Effective hole mass, minimum optical phonon frequency and density of crystals of space group P-42_1m

Here the effective hole mass, minimum optical phonon frequency and density of 10 crystals of space group P-42_1m are shown. Each value was calculated in VASP, with PBE as the method.

<table>
<tr><th>crystal</th><th>hole mass (mₑ)</th><th>min. optical phonon at Γ (cm⁻¹)</th><th>density (g/cm³)</th></tr>
<tr><td>HfTiO4</td><td>2.492</td><td>-43.86</td><td>6.9</td></tr>
<tr><td>ZrHfO4</td><td>2.035</td><td>93.40</td><td>7.2</td></tr>
<tr><td>ZrGeO4</td><td>2.024</td><td>82.50</td><td>5.5</td></tr>
<tr><td>TiSiO4</td><td>1.933</td><td>-58.51</td><td>4.2</td></tr>
<tr><td>HfSnO4</td><td>1.768</td><td>99.13</td><td>7.9</td></tr>
<tr><td>TiGeO4</td><td>1.734</td><td>20.20</td><td>5.0</td></tr>
<tr><td>HgWTeO6</td><td>1.712</td><td>34.94</td><td>7.4</td></tr>
<tr><td>SnSiO4</td><td>1.578</td><td>152.49</td><td>5.7</td></tr>
<tr><td>GeSnO4</td><td>1.522</td><td>122.58</td><td>6.3</td></tr>
<tr><td>SiGeO4</td><td>1.333</td><td>189.74</td><td>5.1</td></tr>
</table>

When the crystals are compared in pairs, the one with the higher minimum optical phonon frequency usually has the smaller effective hole mass. Not all crystals follow the trend, as ZrHfO4 and TiGeO4 show. The minimum optical phonon frequency is higher for ZrHfO4 (93.40 cm⁻¹ versus 20.20 cm⁻¹), but the effective hole mass of ZrHfO4, 2.035 mₑ, is larger than that of TiGeO4, 1.734 mₑ. A further exception is found for HfSnO4 and HgWTeO6. The higher minimum optical phonon frequency is held by HfSnO4 (99.13 cm⁻¹ against 34.94 cm⁻¹), yet its effective hole mass is larger: 1.768 mₑ compared with 1.712 mₑ for HgWTeO6. The densities given by PBE are usually slightly too low, because the volumes it gives are usually slightly larger than measured. Some frequencies in the table are printed with a minus sign. These are imaginary frequencies, and their presence shows that the structure cannot be stable in this form.